# Calculated outward shift of the neighbours, defect formation energy and maximum shift of a host atom for point defects in crystals that contain cadmium

For 8 point defects in crystals that contain cadmium, the outward shift of the neighbours, defect formation energy and maximum shift of a host atom were calculated with MACE-MPA-0 using MACE 0.3.16, and the results are given below.

```
crystal     crystal structure                                                                        defect  mean outward shift of neighbours (Å)  defect formation energy (eV)  max. shift of a host atom (Å)
Li2Cd4AgAu                R3m                                           Li-on-Ag antisite, cell of 32 atoms                                -0.025                         -0.62                          0.331
ZnCdSeS                  P3m1  Se-on-S antisite, −1.5% biaxial strain in the (0001) plane, cell of 36 atoms                                 0.100                          0.17                          0.167
In2CdSiAs4              I-42m                                           Cd-on-In antisite, cell of 32 atoms                                -0.004                          0.23                          0.058
Cd6Se5S                    Cm                                    Cd vacancy (site 4 of 6), cell of 23 atoms                                -0.130                          2.48                          0.219
Cd2SeS                   P3m1                           Cd vacancy (next to 3 S and 1 Se), cell of 31 atoms                                -0.110                          2.56                          0.206
Cd4SeS3                  P3m1                                     S vacancy (site 1 of 3), cell of 31 atoms                                -0.230                          2.58                          0.836
MgZn2CdS4                P3m1                                                  Mg vacancy, cell of 31 atoms                                -0.010                          4.92                          0.074
Cd2Sn3O8                 C2/m                                                  Cd vacancy, cell of 25 atoms                                 0.109                          5.34                          0.202
```

Maximum shift of a host atom and outward shift of the neighbours tended to move in opposite directions: where the maximum shift of a host atom was larger, the outward shift of the neighbours was mostly smaller. One exception was the Cd vacancy in Cd2Sn3O8: its maximum shift of a host atom was larger than that of the Cd-on-In antisite in In2CdSiAs4 (0.202 Å against 0.058 Å), yet its outward shift of the neighbours was larger (0.109 Å against -0.004 Å). A similar maximum shift of a host atom did not mean a similar outward shift of the neighbours: the Cd vacancy in Cd2SeS and the Cd vacancy in Cd2Sn3O8 had 0.206 Å and 0.202 Å, yet -0.110 Å and 0.109 Å. The calculated maximum shift of a host atom was largest for the S vacancy in Cd4SeS3 (0.836 Å) and smallest for the Cd-on-In antisite in In2CdSiAs4 (0.058 Å).